Calculated effective hole mass and minimum direct gap of crystals that contain gallium

The data cover 8 crystals that contain gallium. Their effective hole mass and minimum direct gap were computed in SIESTA at the PBEsol+D3(BJ) level.

```
crystal,hole mass (mₑ),minimum direct gap (eV)
GaInSe2 (R3m),0.101,0.31
AlGa6Sb2As5 (Cm),0.075,0.34
Al4GaSb2As3 (I-4m2),0.190,0.73
Ga3AlAs4 (I-42m),0.135,1.03
Ga5As2P3 (R3m),0.165,1.24
GaBSbP (R3m),0.207,1.36
AlGa2As2P (I-4m2),0.182,1.49
AlGaInP3 (Cm),0.260,1.63
```

The largest value of the effective hole mass is 0.260 mₑ, for AlGaInP3. The smallest is 0.075 mₑ, for AlGa6Sb2As5. Crystals with a larger minimum direct gap mostly have a larger effective hole mass as well. This is a tendency, and exceptions occur. Ga5As2P3 and Al4GaSb2As3 go against this tendency. Ga5As2P3 has the larger minimum direct gap of the two (1.24 eV against 0.73 eV). Yet its effective hole mass is smaller (0.165 mₑ against 0.190 mₑ). The mean effective hole mass is 0.204 mₑ for the 4 crystals that contain phosphorus. It is 0.125 mₑ for the remaining crystals. Calculations of this kind do not show whether all of these crystals can be made. Some of them exist only on paper.